Band gap and Young's modulus of crystals that contain sulfur

The following table gives the band gap and Young's modulus of 7 crystals that contain sulfur. The values are results of PBE+D3(BJ) calculations carried out in VASP.

| crystal | band gap (eV) | Young's modulus (GPa) |
|---|---|---|
| ReMoTe2S2 (P3m1) | 0.0 | 98.31 |
| Hf2TeSeS2 (P3m1) | 0.0 | 60.10 |
| TiS2 (Pa-3) | 0.0 | 102.21 |
| Hf3Se5S (P3m1) | 0.3 | 66.00 |
| HfSeS (P2/m) | 0.4 | 66.53 |
| WMo3S8 (Cm) | 0.8 | 111.26 |
| SiS2 (I-42d) | 2.9 | 53.17 |

Ordering the crystals by band gap does not bring the Young's modulus into any recognisable order.